How point defects in crystals that contain tin compare in defect formation energy and maximum shift of a host atom

For 8 point defects in crystals that contain tin, we calculate the defect formation energy and maximum shift of a host atom with SevenNet-0, running the calculations in SevenNet, and collect the results in the table below.

| crystal | crystal structure | defect | defect formation energy (eV) | max. shift of a host atom (Å) |
|---|---|---|---|---|
| Sn4TeS7 | R3m | Sn interstitial, cell of 25 atoms | 0.0 | 0.192 |
| Si2GeSn3 | P3m1 | Sn vacancy (next to 3 Ge and 1 Sn), cell of 23 atoms | 1.5 | 0.337 |
| HfSn3O8 | Pmmm | O vacancy (site 1 of 4), cell of 23 atoms | 4.4 | 0.300 |
| Si9Sn | R3m | Sn-on-Si antisite (site 6 of 9), cell of 30 atoms | -0.2 | 0.198 |
| SiGe2Sn | P-4m2 | Sn-on-Ge antisite, cell of 32 atoms | 0.3 | 0.163 |
| Si3SnC4 | R3m | O interstitial, cell of 33 atoms | -0.5 | 0.479 |
| CdSnF6 | R-3 | Sn-on-Cd antisite, cell of 32 atoms | -0.2 | 0.146 |
| SnPb4Se5 | R-3m | Sn-on-Se antisite (site 2 of 3), cell of 30 atoms | 1.6 | 0.067 |

Knowing the maximum shift of a host atom of a crystal here tells us little about its defect formation energy. The defect formation energy ranges from -0.5 eV for the O interstitial in Si3SnC4 up to 4.4 eV for the O vacancy in HfSn3O8.